Calculated volume per atom and Poisson's ratio for crystals that contain cadmium

The table below gives the volume per atom and Poisson's ratio of 13 crystals that contain cadmium, calculated with PET-OMat-S in UPET.

| crystal | structure | volume per atom (Å³) | Poisson's ratio |
|---|---|---|---|
| Cd2Pt10AsP | I4/mmm | 16.436 | 0.373 |
| MgCdSn2P4 | I-4 | 25.857 | 0.277 |
| ZnCdSe2 | Pmc2_1 | 26.622 | 0.326 |
| BeCd2SeS2 | P3m1 | 23.197 | 0.329 |
| Cd2Sn2AsP3 | C2 | 27.009 | 0.271 |
| CdFe6Si | R-3m | 12.272 | 0.179 |
| MgZnCd2Se2S2 | Fmm2 | 25.581 | 0.332 |
| Cd4TeSe2S | Pmm2 | 30.366 | 0.341 |
| TaGaCd2As4 | Pmm2 | 26.979 | 0.378 |
| CdO | wurtzite | 17.076 | 0.387 |
| HgCdSe2 | P3m1 | 30.384 | 0.343 |
| MnCd3S4 | Amm2 | 25.036 | 0.366 |
| Cd5Te2S3 | R3m | 30.010 | 0.351 |

Among these crystals, CdO has the highest Poisson's ratio (0.387) and CdFe6Si the lowest (0.179). The volume per atom does not follow the Poisson's ratio in any clear way across this set. Compare Cd2Pt10AsP (Poisson's ratio 0.373, volume per atom 16.436 Å³) with MnCd3S4 (Poisson's ratio 0.366, volume per atom 25.036 Å³): the first property is nearly equal, the second is not.